This table contains calculated Debye temperature, minimum optical phonon frequency and Poisson's ratio for 20 crystals of space group R3 that contain oxygen. Method: MACE-MPA-0. Code: MACE. Unlike the other columns, the mean atomic mass requires no calculation beyond the formula.

| crystal | elastic Debye temperature (K) | min. optical phonon at Γ (cm⁻¹) | Poisson's ratio | mean atomic mass (u) |
|---|---|---|---|---|
| Al3InO6 | 725.94 | 167.74 | 0.2717 | 29 |
| LuAl3O6 | 637.70 | 160.27 | 0.2762 | 35 |
| Ti2AlCuO6 | 620.59 | 76.46 | 0.3252 | 28 |
| Cr3FeO6 | 606.13 | 137.92 | 0.2558 | 31 |
| ScAlGaInO6 | 582.05 | 146.30 | 0.2902 | 35 |
| SrAl2SnO6 | 576.48 | 136.92 | 0.2775 | 36 |
| Ti3VO6 | 543.69 | 128.19 | 0.3727 | 29 |
| LaSc3O6 | 525.79 | 111.21 | 0.2928 | 37 |
| Ti2GaCuO6 | 525.01 | 76.55 | 0.3451 | 32 |
| LaYCr2O6 | 523.80 | 101.30 | 0.2972 | 43 |
| NiSbO3 | 440.75 | 108.07 | 0.3299 | 46 |
| La3ScO6 | 368.92 | 92.74 | 0.3001 | 56 |
| AlFeBi2O6 | 353.32 | 76.99 | 0.2995 | 60 |
| Hf2InCuO6 | 351.31 | 82.18 | 0.3422 | 63 |
| NaRu2BiO6 | 349.86 | 106.56 | 0.3464 | 53 |
| NiSnBi2O6 | 331.86 | 84.01 | 0.2985 | 69 |
| GaFeBi2O6 | 326.88 | 83.34 | 0.3048 | 64 |
| ScRuBi2O6 | 313.26 | 63.11 | 0.3146 | 66 |
| InFeBi2O6 | 297.42 | 81.32 | 0.3251 | 68 |
| La5AlO9 | 230.71 | 47.98 | 0.4188 | 58 |

A higher Debye temperature mostly goes with a lower mean atomic mass in these crystals. An exception is LuAl3O6: its Debye temperature is higher than that of Ti3VO6 (637.70 K against 543.69 K), yet its mean atomic mass is higher (35 u against 29 u). The 6 crystals that contain bismuth have a mean Debye temperature of 328.77 K, the remaining ones 518.49 K. Of the crystals listed, Al3InO6 has the highest Debye temperature (725.94 K) and La5AlO9 the lowest (230.71 K).